We ran PBE calculations in VASP on 10 crystals of space group P4/mmm, and the table shows the resulting volume per atom and elastic constant C33.

```
crystal    volume per atom (Å³)  C33 (GPa)
Y2ZnPt                     22.2      107.9
CaSnSO2                    17.1      135.6
CsNaF2                     22.9       52.6
Zr2CuOs                    17.6      195.3
Mg2ZrHfO6                  13.7      341.5
LiInSe                     25.9      105.5
YHF2                       20.3       93.1
ZnPd                       14.5      160.9
Ti2CN                       9.9      546.2
CaTiSO2                    15.0      163.1
```

Of all the crystals in the table, LiInSe has the largest volume per atom at 25.9 Å³, while Ti2CN has the smallest at 9.9 Å³. There is a general tendency for the volume per atom to be smaller in crystals whose elastic constant C33 is higher, with some exceptions. Zr2CuOs and ZnPd break the pattern: Zr2CuOs has the higher elastic constant C33 of the two (195.3 GPa versus 160.9 GPa), and still its volume per atom (17.6 Å³) is larger than that of ZnPd (14.5 Å³).